Point defects in crystals that contain titanium: outward shift of the neighbours and density of states near the Fermi level

In the table below, 17 point defects in crystals that contain titanium are listed together with their outward shift of the neighbours and density of states near the Fermi level, which were calculated with PBEsol using Quantum ESPRESSO.

```
crystal    crystal structure                                                                 defect  mean outward shift of neighbours (Å)  DOS within 0.4 eV of the Fermi level (states/eV per atom)
BaTi2Sb2S             P4/mmm                                           Ba vacancy, cell of 23 atoms                                -0.090                                                       0.92
TiSi                    Cmmm  Ti vacancy, +0.8% biaxial strain in the (010) plane, cell of 31 atoms                                -0.062                                                       0.64
ZrTiCN                   R3m                                    Ti-on-Zr antisite, cell of 28 atoms                                -0.061                                                       0.30
Sr2TiNbO6             P4/mmm                    O vacancy (next to 1 Nb and 1 Ti), cell of 29 atoms                                -0.036                                                       0.31
TiNb2Al9                C2/m                                           Nb vacancy, cell of 35 atoms                                -0.024                                                       0.30
Ti6CN5                  P2/m                        C-on-N antisite (site 3 of 3), cell of 24 atoms                                -0.006                                                       0.36
TiGa                  P4/mmm                                    Ti-on-Ga antisite, cell of 32 atoms                                -0.002                                                       0.83
TiNbCo4                F-43m                                    Nb-on-Ti antisite, cell of 24 atoms                                 0.010                                                       1.44
TiSb2                 I4/mcm                                           Ti vacancy, cell of 23 atoms                                 0.010                                                       0.50
Ti5Si3              P6_3/mcm                                    Ti-on-Si antisite, cell of 32 atoms                                 0.017                                                       0.80
Ba2TiNbO6             P4/mmm                                           Ba vacancy, cell of 29 atoms                                 0.039                                                       0.11
ZrTiN2                  Cmmm                             Zr vacancy (site 1 of 2), cell of 31 atoms                                 0.045                                                       0.36
TiTaC2                  R-3m                                           Ti vacancy, cell of 27 atoms                                 0.062                                                       0.24
HfTiN2                  Pmmn                    N vacancy (next to 2 Hf and 4 Ti), cell of 31 atoms                                 0.076                                                       0.38
TiRuO4               P-42_1m                                           Ti vacancy, cell of 23 atoms                                 0.142                                                       0.60
TiIrO4                  Cmmm                                           Ir vacancy, cell of 23 atoms                                 0.173                                                       0.51
Zr3TiC4                Pm-3m                                           Ti vacancy, cell of 31 atoms                                 0.181                                                       0.29
```

No consistent connection is found between the outward shift of the neighbours and the density of states near the Fermi level of the crystals listed. The smallest outward shift of the neighbours is obtained for the Ba vacancy in BaTi2Sb2S, with -0.090 Å, and the largest for the Ti vacancy in Zr3TiC4, with 0.181 Å.